Results for crystals of two elements: shear modulus, longitudinal speed of sound, Fermi velocity and elastic constant C11

Calculations with PBEsol in VASP 6.6.1 yield the shear modulus, longitudinal speed of sound, Fermi velocity and elastic constant C11 of the 16 crystals of two elements in the table.

```
crystal             shear modulus (GPa)  longitudinal speed of sound (km/s)  mean Fermi velocity (×10⁵ m/s)  C11 (GPa)
Hg2Pb (P6/mmm)                     6.23                               2.152                           10.95      67.43
Au3Pb (Cu3Au type)                 5.56                               2.641                            8.83     120.41
ThPt3 (Cu3Au type)                55.21                               3.851                            2.03     280.16
HfAg (P4/nmm)                     58.73                               4.085                            4.79     179.01
YNb (WC type)                     21.31                               4.154                            2.88     107.61
LiPt3 (Cu3Au type)                98.14                               4.425                            5.14     303.05
Ni3Au (Cu3Au type)                79.76                               4.956                            2.19     274.40
MnCu3 (Cu3Au type)                54.28                               5.077                            3.15     179.54
ZrPd3 (Cu3Au type)                90.14                               5.396                            2.58     291.42
VIr (P4/mmm)                     134.08                               5.664                            4.49     541.02
ZrCo3 (Cu3Au type)                76.72                               5.764                            2.44     257.19
AlNi (P4/mmm)                     79.12                               6.779                            7.45     220.55
Fe3Mo (Cu3Au type)               129.14                               6.843                            3.15     376.54
MnFe (CsCl type)                 112.39                               6.870                            3.12     336.83
TaB2 (P6/mmm)                    212.71                               6.980                            8.79     630.21
V2Al (I4/mmm)                     97.30                               7.489                            2.87     253.41
```

The elastic constant C11 and the shear modulus tend to increase together across the table. A counterexample is ThPt3, whose elastic constant C11 of 280.16 GPa is higher than the 220.55 GPa of AlNi, while its shear modulus, 55.21 GPa, is lower than the 79.12 GPa found for AlNi. No crystal in the table exceeds the shear modulus of TaB2 (212.71 GPa), and none falls below that of Au3Pb (5.56 GPa).